# Minimum direct gap, electron affinity and surface energy of selected films that contain indium

For 12 films that contain indium, the minimum direct gap, electron affinity and surface energy given below were computed with the unnamed code at the PBEsol level.

```
crystal,crystal structure,film,minimum direct gap (eV),electron affinity (eV),surface energy (J/m²)
Ga2In2Te5S(010),Cm,4.2 Å,1.472,4.13,0.19
InBP2(11-20),R3m,3.6 Å,1.186,4.24,0.25
In2CuAsSe2(100),I-4m2,4.2 Å,0.536,4.29,0.39
AlGaInSb3(100),Imm2,4.4 Å,0.909,3.95,0.45
In5Sb2P3(11-20),R3m,8.7 Å,1.001,3.92,0.47
Ga2In3As5(100),Imm2,4.2 Å,1.488,3.70,0.49
InAs(110),zinc blende,15.1 Å,0.454,4.39,0.55
AlInCO(11-20),P3m1,6.9 Å,0.360,4.76,0.60
AlInP2(11-20),P3m1,6.0 Å,1.350,4.51,0.77
AlGaIn2P4(010),Cm,8.0 Å,1.612,4.15,0.77
GaIn3N4(11-20),R3m,5.2 Å,0.525,4.60,1.48
Sc2AlInN4(11-20),R-3m,7.9 Å,0.757,3.23,2.38
```

For the crystals listed, the surface energy shows no evident dependence on the minimum direct gap.